**Table: band gaps for crystals of space group P3m1**

For 11 crystals of space group P3m1, the band gaps were computed with PBEsol+D3 in SIESTA. The table shows them. The crystal structures had been relaxed with PBEsol before these calculations. The mean atomic mass column comes from the formula, not from the calculations. Measured band gaps are usually larger than those calculated with PBEsol+D3.

```
crystal,band gap (eV),mean atomic mass (u)
Ge3Sn,0.0,84.1
Sn5PbC6,0.6,72.7
AlGa5In2P8,0.7,53.3
Al2InN3,0.7,35.1
Ge5PbC6,1.0,53.5
AlGa2As2P,1.2,57.9
Al3Ga2InN6,1.2,34.9
AlIn3P4,1.2,61.9
LiAlS2,1.5,24.5
GaAlN2,2.9,31.2
Mg4SiGeO8,3.9,23.3
```

Of the crystals in the table, Mg4SiGeO8 has the largest band gap, 3.9 eV, and Ge3Sn the smallest band gap, 0.0 eV. As a tendency, a larger band gap goes with a lower mean atomic mass. Not every pair follows the tendency. AlIn3P4 has a larger band gap than Al2InN3 (1.2 eV against 0.7 eV), yet its mean atomic mass of 61.9 u is higher than the 35.1 u of Al2InN3.